**Table of formation energy and volume per atom for crystals that contain silicon**

This table reports calculated formation energy and volume per atom for 18 crystals that contain silicon. The calculations were made with SevenNet-0 in SevenNet 0.13.0. Unlike the other columns, the mean atomic mass was not calculated but derived from the formula of each crystal. Not all of these crystals are necessarily possible to make, and calculations of this kind do not settle the question. Some exist only on paper.

```
crystal        structure  formation energy (eV/atom)  mean atomic mass (u)  volume per atom (Å³)
SiO2            P6_3/mmc                      -2.834                  20.0                  17.3
NbFe6Si6          P6/mmm                      -0.491                  45.9                  11.8
ZrSi3O8               Pm                      -2.723                  25.3                  14.4
Be2Fe2CoNiSi2      P-4m2                      -0.499                  37.9                   9.8
ZnSi2SnO6           C2/c                      -2.198                  33.6                  13.9
ZrSi2               Cmcm                      -0.651                  49.1                  16.9
Ca2SiO4             Pnma                      -3.117                  24.6                  14.1
ZnCdSiO4            Imma                      -1.682                  38.6                  11.4
CoCuSiGe          Pmn2_1                      -0.160                  55.8                  13.3
SiGe                  Cm                      -0.014                  50.4                  21.9
Si2Sn             I4/mmm                       0.312                  58.3                  20.5
ZrHfSi2O8           Pmmm                      -2.757                  37.8                  10.7
Si3GeO8            P-4m2                      -2.506                  23.7                  18.2
Pd4SiGe            P-6m2                      -0.506                  87.7                  14.8
Gd2SiGe             Amm2                      -0.857                 103.8                  23.1
PdRu3SiGe3            Pm                      -0.406                  82.0                  15.2
NbSi2             P6_222                      -0.563                  49.7                  14.8
Co2Si3             P-4c2                      -0.405                  40.4                  12.3
```

At 0.312 eV/atom, the formation energy of Si2Sn is the highest in the set. The lowest formation energy belongs to Ca2SiO4, with -3.117 eV/atom. The table shows a general trend of higher formation energies in crystals with higher mean atomic masses. Gd2SiGe does not fit this tendency: its mean atomic mass is higher than that of Co2Si3 (103.8 u against 40.4 u), yet its formation energy is lower (-0.857 eV/atom against -0.405 eV/atom). The mean formation energy is -2.545 eV/atom for the 7 crystals that contain oxygen and -0.385 eV/atom for the others. A similar mean atomic mass need not mean a similar formation energy. Be2Fe2CoNiSi2 and ZrHfSi2O8 have mean atomic masses of 37.9 u and 37.8 u, but formation energies of -0.499 eV/atom and -2.757 eV/atom.